**Point defects in crystals that contain zinc: distance to the site's neighbours, change in volume per atom and substitution energy**

The table below lists the distance to the site's neighbours, change in volume per atom and substitution energy of 11 point defects in crystals that contain zinc, as calculated with PET-MAD-S 1.6 in UPET.

```
crystal       crystal structure                                                                defect  mean distance to neighbours (Å)  change in volume (%)  substitution energy (eV)
Zn2PBr                     P3m1                                            Si-doped, cell of 36 atoms                           2.3320                  0.81                     2.105
ZnCd2HgTe4                  I-4                                            Bi-doped, cell of 32 atoms                           3.0389                  1.85                     0.874
HgZnTe2                     R3m                                            Al-doped, cell of 28 atoms                           2.6830                  0.84                     0.066
ZnSe                       Imm2  Cl-doped, −0.75% biaxial strain in the (110) plane, cell of 32 atoms                           2.5747                  0.18                     0.168
Mg2Zn2SiGeS8               C2/m                                            Al-doped, cell of 28 atoms                           2.4289                 -0.22                    -1.540
LaYZn5Pd5                  P3m1                                            In-doped, cell of 36 atoms                           2.7819                  1.35                     0.204
Mg2Zn4Te3S3                  Cm                                            In-doped, cell of 36 atoms                           2.6777                  1.88                     0.932
Cu2ZnSnS4                 I-42m                                            Ag-doped, cell of 40 atoms                           2.5045                  1.45                     0.493
Li4ZnAg2Ge                  R3m                                            Ga-doped, cell of 32 atoms                           2.6985                  0.09                     0.181
ZnAl2                      Immm                                            Ga-doped, cell of 27 atoms                           2.8290                  0.22                     0.092
MgZn2                  P6_3/mmc                                            Au-doped, cell of 36 atoms                           3.0380                 -0.43                    -0.066
```

In general, a higher substitution energy goes together with a larger change in volume per atom in this set, although the relation is not strict. An exception is Si-doped Zn2PBr compared with Ag-doped Cu2ZnSnS4: its substitution energy is higher, 2.105 eV against 0.493 eV, yet its change in volume per atom, 0.81 %, is smaller than the 1.45 % of Ag-doped Cu2ZnSnS4.

Another case of this kind concerns Ga-doped Li4ZnAg2Ge and Al-doped HgZnTe2. The substitution energy of Ga-doped Li4ZnAg2Ge is higher, at 0.181 eV as opposed to 0.066 eV, while its change in volume per atom is smaller, with 0.09 % for Ga-doped Li4ZnAg2Ge and 0.84 % for Al-doped HgZnTe2. At the upper end of the substitution energy values stands Si-doped Zn2PBr, with 2.105 eV. At the lower end stands Al-doped Mg2Zn2SiGeS8, with -1.540 eV. The energies listed apply to neutral defects, where atoms are exchanged with the pure elements.